Films with (100) faces: electron affinity and ionisation energy

The table below lists the electron affinity and ionisation energy of 10 films with (100) faces, calculated with HSE06@PBE in GPAW 26.7.0. Geometries come from an earlier relaxation with PBEsol.

```
crystal         crystal structure                     film  electron affinity (eV)  ionisation energy (eV)
HfO2(100)                  rutile                    9.6 Å                     2.8                   8.952
SiO2(100)                I4_1/amd                    7.0 Å                     2.2                   8.557
ZrO2(100)                       –    8 Å, O at the surface                     3.0                   8.533
YTaO4(100)                   P2_1                   10.2 Å                     3.1                   7.971
ZnO(100)                 P4_2/mnm                    8.3 Å                     4.3                   7.160
Zn2CdSeS2(100)               Imm2                    7.9 Å                     3.6                   6.537
Mg5ZnO6(100)                    –  13 Å, Mg at the surface                     1.6                   6.475
CdPbSe2(100)               Pmn2_1                    8.1 Å                     3.8                   5.596
BaHCl(100)                 P4/nmm                    8.7 Å                     0.9                   5.574
Al3Sb2P(100)                 Imm2                    8.4 Å                     4.0                   5.499
```

Sorting the entries by ionisation energy gives no recognizable pattern in the electron affinity. Taking only the 6 crystals that contain oxygen, the mean ionisation energy comes to 7.941 eV. The remaining crystals give 5.801 eV.